Crystals that contain oxygen: Young's modulus and transverse speed of sound

For 10 crystals that contain oxygen, the Young's modulus and transverse speed of sound are given in the following table. The values were obtained from calculations with MACE-MPA-0 in MACE. No calculation is needed for the mean atomic mass, since it follows from the formula of each crystal.

| crystal | mean atomic mass (u) | Young's modulus (GPa) | transverse speed of sound (km/s) |
|---|---|---|---|
| CuBiO2 (R-3m) | 76.1 | 55.8 | 1.7 |
| KHf2RuO6 (C2/m) | 59.3 | 70.2 | 2.0 |
| Zn3CdO4 (I-42m) | 46.6 | 91.2 | 2.4 |
| ZnCd4O5 (I4/m) | 59.5 | 124.6 | 2.5 |
| Si2TeO3 (C2) | 38.6 | 62.3 | 2.8 |
| TaRuO4 (P2_1/c) | 57.7 | 243.4 | 3.2 |
| Zr4Zn3SnO12 (Im-3) | 43.6 | 172.0 | 3.3 |
| MgCo2O4 (spinel) | 29.5 | 163.4 | 3.6 |
| BaSiO3 (cubic perovskite) | 42.7 | 254.9 | 4.0 |
| Mg3Ge2O7 (Cmc2_1) | 27.5 | 231.6 | 4.4 |

In general, the mean atomic mass tends to be lower where the transverse speed of sound is higher. This is a tendency, not a strict rule. An exception to this tendency is formed by Zr4Zn3SnO12 and Si2TeO3. The transverse speed of sound of Zr4Zn3SnO12 is higher (3.3 km/s against 2.8 km/s), yet its mean atomic mass (43.6 u) is higher than that of Si2TeO3 (38.6 u).